Effective electron mass and minimum direct gap of crystals that contain silicon

For 8 crystals that contain silicon I calculated the effective electron mass and minimum direct gap with GLLB-SC, using GPAW 26.7.0. The results are in the table. The structures were not relaxed in these runs, as that had already been done with r2SCAN. The mean atomic mass was not a result of the calculations but followed from the formula.

```
crystal	structure	electron mass (mₑ)	mean atomic mass (u)	minimum direct gap (eV)
Si14GeSn	P-42m	0.3	36.53	0.619
CsRbSiI5Br	Imm2	0.4	106.76	1.163
Si3SnO8	Cmmm	0.4	27.58	6.156
Si11GeN16	P1	0.5	21.63	6.914
SiO2	P6_222	0.6	20.03	9.982
SiO2	I4/mmm	0.6	20.03	10.199
SiGeO4	Imm2	0.7	27.45	7.505
BaSrSi	half-Heusler	1.1	84.35	0.888
```

There was a general tendency for a higher mean atomic mass to go with a smaller minimum direct gap. This did not hold for CsRbSiI5Br compared with Si14GeSn. With a higher mean atomic mass of 106.76 u against 36.53 u, CsRbSiI5Br still had a larger minimum direct gap, 1.163 eV against 0.619 eV. The 4 crystals that contain oxygen had a mean minimum direct gap of 8.460 eV, against 2.396 eV for the rest.